The following table holds results for 14 crystals of space group P-43m, namely their shear modulus, Poisson's ratio, band gap and density. These were computed with PBEsol in the unnamed code.

| crystal | shear modulus (GPa) | Poisson's ratio | band gap (eV) | density (g/cm³) |
|---|---|---|---|---|
| Be4SO3 | 113.9 | 0.22 | 2.4 | 2.82 |
| V4Fe4Bi3As | 22.5 | 0.44 | 0.2 | 9.83 |
| Sc3AlN4 | 49.3 | 0.36 | 2.5 | 3.42 |
| ZrTi3Co4Sb4 | 82.1 | 0.27 | 1.0 | 7.84 |
| La4Pt4Bi3Sb | 35.7 | 0.33 | 0.0 | 10.81 |
| Sn5C3 | 35.0 | 0.33 | 0.0 | 6.52 |
| Ti4Pd3PtGe4 | 57.2 | 0.33 | 0.7 | 8.08 |
| Ge3Sn5 | 27.3 | 0.26 | 0.0 | 5.58 |
| Si5Ge3 | 58.1 | 0.22 | 0.4 | 3.55 |
| MnCd3Te4 | 13.3 | 0.36 | 0.5 | 5.68 |
| MgBe7C4 | 146.3 | 0.18 | 0.9 | 2.50 |
| Y3ScPt4Bi4 | 46.4 | 0.30 | 0.0 | 11.13 |
| V4Fe4BiSb3 | 54.7 | 0.36 | 0.3 | 8.73 |
| Si7Ge | 60.2 | 0.23 | 0.3 | 2.75 |

The shear modulus mostly runs against the Poisson's ratio, so that a higher Poisson's ratio tends to come with a lower shear modulus. This does not hold for V4Fe4BiSb3 and Ge3Sn5. Although V4Fe4BiSb3 has the higher Poisson's ratio of the two (0.36 against 0.26), its shear modulus is higher, at 54.7 GPa against 27.3 GPa. The two ends of the shear modulus column are MgBe7C4, whose value of 146.3 GPa is the highest, and MnCd3Te4, whose value of 13.3 GPa is the lowest.